## The Debye temperature, density and maximum zone-centre phonon frequency without LO shift of crystals of space group I4/mcm

I ran PBEsol calculations in VASP for 8 crystals of space group I4/mcm, and the table collects the resulting Debye temperature, density and maximum zone-centre phonon frequency without LO shift.

| crystal | elastic Debye temperature (K) | density (g/cm³) | max. phonon at Γ, no LO shift (cm⁻¹) |
|---|---|---|---|
| Ni2B | 599.88 | 8.4 | 501 |
| NaHF2 | 442.95 | 2.6 | 1654 |
| KHF2 | 346.73 | 2.4 | 1644 |
| In2Co | 288.50 | 8.7 | 238 |
| Sc2Fe | 283.87 | 4.5 | 270 |
| In2Rh | 261.55 | 9.4 | 230 |
| Na2Zn | 229.08 | 2.4 | 232 |
| KInSe2 | 187.15 | 4.7 | 229 |

Of all the crystals in the table, Ni2B has the highest Debye temperature, 599.88 K. The lowest Debye temperature, 187.15 K, belongs to KInSe2. I see a general tendency for the Debye temperature to be higher when the maximum zone-centre phonon frequency without LO shift is higher. It is a tendency, not a law. NaHF2 and Ni2B break the pattern. With 1654 cm⁻¹, NaHF2 has the higher maximum zone-centre phonon frequency without LO shift (against 501 cm⁻¹ for Ni2B), while its Debye temperature of 442.95 K is lower than the 599.88 K of Ni2B. Averaging the Debye temperature gives 245.73 K for the 3 crystals that contain indium and 380.50 K for all the others.